## Crystals that contain gallium: mean nearest-neighbour distances

What follows are calculated mean nearest-neighbour distances for 13 crystals that contain gallium. I did the calculations in GPAW at the revPBE level. Unlike the other columns, the mean atomic mass needs no calculation. The formula determines it.

| crystal | mean nearest-neighbour distance (Å) | mean atomic mass (u) |
|---|---|---|
| AlGa3As2P2 (Amm2) | 2.441 | 55.99 |
| ScGaIn2O6 (R3) | 2.066 | 44.03 |
| GaAl3N4 (Pm) | 1.923 | 25.84 |
| GaBAs2 (R3m) | 2.211 | 57.59 |
| Rb2KGaF6 (Fm-3m) | 2.281 | 39.37 |
| ScGaO3 (R3c) | 2.012 | 32.54 |
| NaGaF4 (I-4m2) | 1.979 | 28.12 |
| Ga3SbAsP (Imm2) | 2.519 | 72.80 |
| GaInN2 (Pmn2_1) | 2.042 | 53.14 |
| Al2GaN3 (I-4m2) | 1.932 | 27.62 |
| AlGa3Bi2P2 (Amm2) | 2.548 | 89.51 |
| Al3GaSb2As2 (Cmm2) | 2.575 | 68.00 |
| GaInAs2 (P-4m2) | 2.575 | 83.60 |

I see a general trend: a higher mean atomic mass usually comes with a larger mean nearest-neighbour distance. An exception I noticed is GaInN2: its mean atomic mass of 53.14 u is above the 39.37 u of Rb2KGaF6, but its mean nearest-neighbour distance, 2.042 Å, is smaller than the 2.281 Å I get for Rb2KGaF6.